Here we look at 12 crystals of space group P1. Their lattice parameter b, band gap and volume per atom were calculated with r2SCAN+rVV10 in VASP and are given in the table.

| crystal | b (Å) | band gap (eV) | volume per atom (Å³) |
|---|---|---|---|
| SnPb2O4 | 5.8494 | 2.289 | 17.617 |
| W3Te4S2 | 5.9095 | 0.978 | 23.776 |
| Re2Cl5O4 | 5.9261 | 1.143 | 21.304 |
| Re2S4Cl5 | 6.2149 | 1.037 | 25.827 |
| Re2Se4Cl5 | 6.4446 | 0.785 | 27.204 |
| K8TiPbO8 | 6.4975 | 2.234 | 19.585 |
| SnSb2TeSe3 | 7.1882 | 0.186 | 28.668 |
| Sn3Sb6Te7Se5 | 7.3444 | 0.353 | 30.451 |
| Sn8Se5S3 | 7.5876 | 0.857 | 26.333 |
| Ge4Sn4SeS7 | 7.5907 | 1.209 | 23.190 |
| Sn8Se7S | 7.6260 | 0.756 | 26.921 |
| Ge4Sn4Se7S | 7.8767 | 1.062 | 25.184 |

On the whole, the band gap goes down as the volume per atom goes up: where the volume per atom is larger, the band gap tends to be smaller. Not every pair fits. Re2S4Cl5 has a volume per atom of 25.827 Å³ and W3Te4S2 one of 23.776 Å³, so the volume per atom of Re2S4Cl5 is larger, but the band gap of Re2S4Cl5 is larger: 1.037 eV, compared with 0.978 eV for W3Te4S2. Taking only the 3 crystals that contain oxygen, we get a mean band gap of 1.889 eV. The other crystals give 0.803 eV. SnPb2O4 has the largest band gap here, 2.289 eV, while SnSb2TeSe3 has the smallest band gap, 0.186 eV. It is worth keeping in mind that such calculations cannot tell us whether each of these crystals can be made, and a few exist only on paper.